Point defects in crystals that contain selenium: change in volume per atom, maximum gap near the Fermi level and distance to the site's neighbours

Below are change in volume per atom, maximum gap near the Fermi level and distance to the site's neighbours for 10 point defects in crystals that contain selenium, as obtained from calculations with rev-vdW-DF2 in VASP 6.6.1.

| crystal | crystal structure | defect | change in volume (%) | max. gap near the Fermi level (eV) | mean distance to neighbours (Å) |
|---|---|---|---|---|---|
| Ge3SnTeSe3 | Pm | 8.33% P | -1.797 | 0.28 | 2.4503 |
| SnSe2 | CdI2 type | Hf-doped, −1% biaxial strain in the (0001) plane, cell of 27 atoms | 0.238 | 0.32 | 2.6925 |
| Mo2Se3S | P3m1 | 8.33% As | -0.995 | 0.34 | 2.5284 |
| WMoTe2Se2 | P3m1 | I-doped, cell of 24 atoms | -0.484 | 0.35 | 2.7774 |
| GaIn3Se2S2 | Pm | 12.5% Br | 0.775 | 0.42 | 2.8310 |
| Ge4Se3S | Pm | In-doped, cell of 32 atoms | 0.407 | 0.42 | 2.8140 |
| SnSeS | Pm | 12.5% I | 4.254 | 0.44 | 3.0581 |
| Mo2Te3Se | P3m1 | Br-doped, cell of 24 atoms | -1.044 | 0.45 | 2.6556 |
| Sn2SeS3 | Cm | 16.7% Cl | 2.482 | 0.54 | 2.8023 |
| Ge2SeS | Pmn2_1 | 12.5% Cl | -0.643 | 0.57 | 2.7677 |

A larger distance to the site's neighbours mostly goes with a larger change in volume per atom in this table. I-doped WMoTe2Se2 and Hf-doped SnSe2 do not follow this tendency. I-doped WMoTe2Se2 has the larger distance to the site's neighbours (2.7774 Å against 2.6925 Å), but its change in volume per atom is smaller (-0.484 % against 0.238 %). The distance to the site's neighbours ranges from 2.4503 Å for Ge3SnTeSe3 with 8.33% P to 3.0581 Å for SnSeS with 12.5% I. The 3 crystals that contain tellurium have a mean distance to the site's neighbours of 2.6278 Å. For the others the mean is 2.7849 Å.